Table of elastic constant C11 and Young's modulus for crystals that contain oxygen

Below are 11 crystals that contain oxygen. For each, the table gives elastic constant C11 and Young's modulus as calculated with CHGNet 0.3.0 in the chgnet package.

```
crystal,structure,C11 (GPa),Young's modulus (GPa)
BaMoO3,cubic perovskite,132.23,60.4
GeO2,rutile,228.52,252.4
NaSbO3,R-3,131.61,65.8
HfGeO4,R-3m,371.43,162.1
SrCaAl2O6,P4/mmm,201.87,133.1
La2O3,P-3m1,168.76,49.5
Ca3TiCoO6,R-3c,156.35,119.1
TiAl2BiO6,R3,178.19,117.8
MoO3,P4/nmm,216.12,124.0
Gd2O3,R-3c,208.17,115.0
HfSO,P2_13,111.92,57.2
```

GeO2 has the highest Young's modulus in the table, 252.4 GPa. La2O3 has the lowest Young's modulus, 49.5 GPa. The elastic constant C11 follows the Young's modulus in most cases. A higher Young's modulus tends to mean a higher elastic constant C11. Compare NaSbO3 with La2O3. NaSbO3 has the higher Young's modulus (65.8 GPa against 49.5 GPa), but its elastic constant C11 is lower (131.61 GPa against 168.76 GPa).